## Computed values of change in volume per atom, distance to the site's neighbours and substitution energy for point defects in crystals that contain silicon

The following table contains calculated change in volume per atom, distance to the site's neighbours and substitution energy for 11 point defects in crystals that contain silicon. The calculations used PBE as implemented in the unnamed plane-wave code.

```json
[
  {"crystal": "TiSiC2", "crystal structure": "Cm", "defect": "As-doped, cell of 40 atoms", "change in volume (%)": 3.274, "mean distance to neighbours (Å)": 2.329, "substitution energy (eV)": 2.30},
  {"crystal": "SiC", "crystal structure": "P6_3mc", "defect": "In-doped, cell of 32 atoms", "change in volume (%)": 3.176, "mean distance to neighbours (Å)": 2.132, "substitution energy (eV)": 4.43},
  {"crystal": "W2MoSi6", "crystal structure": "Fmmm", "defect": "Zr-doped, cell of 27 atoms", "change in volume (%)": 2.197, "mean distance to neighbours (Å)": 2.690, "substitution energy (eV)": 0.30},
  {"crystal": "V5Si3", "crystal structure": "P6_3/mcm", "defect": "Mo-doped, cell of 32 atoms", "change in volume (%)": 0.852, "mean distance to neighbours (Å)": 2.518, "substitution energy (eV)": 0.62},
  {"crystal": "ZrTi3Si4", "crystal structure": "Cmc2_1", "defect": "Al-doped, cell of 32 atoms", "change in volume (%)": 0.800, "mean distance to neighbours (Å)": 2.656, "substitution energy (eV)": 0.83},
  {"crystal": "LuMnCoSi2", "crystal structure": "I-4m2", "defect": "Y-doped, cell of 25 atoms", "change in volume (%)": 0.646, "mean distance to neighbours (Å)": 3.076, "substitution energy (eV)": -0.13},
  {"crystal": "NiPdSiGe", "crystal structure": "Pmn2_1", "defect": "Al-doped, cell of 32 atoms", "change in volume (%)": 0.311, "mean distance to neighbours (Å)": 2.596, "substitution energy (eV)": -0.43},
  {"crystal": "Pt3IrSi4", "crystal structure": "Pm", "defect": "Zn-doped, cell of 32 atoms", "change in volume (%)": 0.185, "mean distance to neighbours (Å)": 2.650, "substitution energy (eV)": 0.31},
  {"crystal": "Zr4Pd3PtSi4", "crystal structure": "Pm", "defect": "Sc-doped, cell of 24 atoms", "change in volume (%)": 0.032, "mean distance to neighbours (Å)": 3.076, "substitution energy (eV)": 0.12},
  {"crystal": "Si2Ge5Sn", "crystal structure": "P3m1", "defect": "Tl-doped, cell of 32 atoms", "change in volume (%)": 0.000, "mean distance to neighbours (Å)": 2.643, "substitution energy (eV)": 0.73},
  {"crystal": "Si", "crystal structure": "diamond", "defect": "B-doped, cell of 54 atoms", "change in volume (%)": -1.669, "mean distance to neighbours (Å)": 2.097, "substitution energy (eV)": 0.85}
]
```

In-doped SiC and B-doped Si have nearly the same distance to the site's neighbours (2.132 Å and 2.097 Å) but clearly different values of substitution energy (4.43 eV and 0.85 eV). Where the distance to the site's neighbours is larger, the substitution energy is mostly lower. Although Zr-doped W2MoSi6 has a larger distance to the site's neighbours than Al-doped NiPdSiGe (2.690 Å and 2.596 Å), its substitution energy of 0.30 eV is higher than the -0.43 eV of Al-doped NiPdSiGe.

Only neutral defects are treated, and the energies assume that atoms are exchanged with the pure elements.